I ran r2SCAN calculations in the unnamed plane-wave code for 16 crystals of space group Cm, and the table gives the resulting mean nearest-neighbour distance, Young's modulus and longitudinal speed of sound.

| crystal | mean nearest-neighbour distance (Å) | Young's modulus (GPa) | longitudinal speed of sound (km/s) |
|---|---|---|---|
| Hg4SeS3 | 2.573 | 38.49 | 3.12 |
| AlInP2 | 2.413 | 107.35 | 6.06 |
| Cu2HgSiTeSeS2 | 2.316 | 64.87 | 4.05 |
| ScAlInBP4 | 2.224 | 107.35 | 6.05 |
| ZnCd2HgTe4 | 2.745 | 42.57 | 3.20 |
| GaCdCuS3 | 2.314 | 73.06 | 4.88 |
| Cu2GeSe3 | 2.381 | 48.49 | 4.00 |
| In6SbAs4P | 2.625 | 71.56 | 4.14 |
| B6PN5 | 1.598 | 692.44 | 14.66 |
| YSc4InN6 | 2.253 | 328.94 | 8.41 |
| VMoSiGe3 | 2.618 | 328.01 | 6.84 |
| Al5Ga3As4N4 | 1.972 | 119.88 | 6.13 |
| Cd3HgTe2SeS | 2.653 | 38.44 | 3.28 |
| WMoSiGe3 | 2.638 | 386.99 | 6.45 |
| Hg2SeS | 2.597 | 37.22 | 3.04 |
| AgSi2P3 | 2.263 | 117.64 | 6.49 |

The lowest longitudinal speed of sound belonged to Hg2SeS (3.04 km/s) and the highest longitudinal speed of sound to B6PN5 (14.66 km/s). There was a general tendency for a higher longitudinal speed of sound to go with a higher Young's modulus.

VMoSiGe3 and WMoSiGe3 did not fit this. The longitudinal speed of sound of VMoSiGe3 was higher (6.84 km/s against 6.45 km/s), but its Young's modulus was lower, 328.01 GPa against 386.99 GPa. Taking only the 3 crystals that contain nitrogen, I got a mean longitudinal speed of sound of 9.73 km/s. The others gave a mean of 4.74 km/s.